### Calculated median optical transition energy, reflectance at 589 nm and effective electron mass for crystals of space group C2/m that contain oxygen

Here we collect 6 crystals of space group C2/m that contain oxygen. For each, the median optical transition energy, reflectance at 589 nm and effective electron mass were calculated with PBEsol, using VASP.

| crystal | median optical transition energy (eV) | reflectance at 589 nm (%) | electron mass (mₑ) |
|---|---|---|---|
| ScAl2Ag3O6 | 4.90 | 22.48 | 0.5 |
| Ta2O5 | 7.03 | 12.97 | 0.7 |
| Ba2TaBiO6 | 6.31 | 19.90 | 0.5 |
| ZrW2O8 | 6.60 | 14.79 | 0.8 |
| Sc2AlAg3O6 | 5.04 | 22.51 | 0.6 |
| Sc2Ge2O7 | 8.47 | 11.71 | 0.6 |

For the median optical transition energy, the two extremes are Sc2Ge2O7, at 8.47 eV, and ScAl2Ag3O6, at 4.90 eV. Crystals with a higher reflectance at 589 nm mostly have a lower median optical transition energy, although this is a tendency rather than a strict rule. An exception appears with Sc2AlAg3O6 and ScAl2Ag3O6. The median optical transition energy of Sc2AlAg3O6 is higher (5.04 eV, against 4.90 eV for ScAl2Ag3O6), even though Sc2AlAg3O6 has the higher reflectance at 589 nm (22.51 %, against 22.48 %).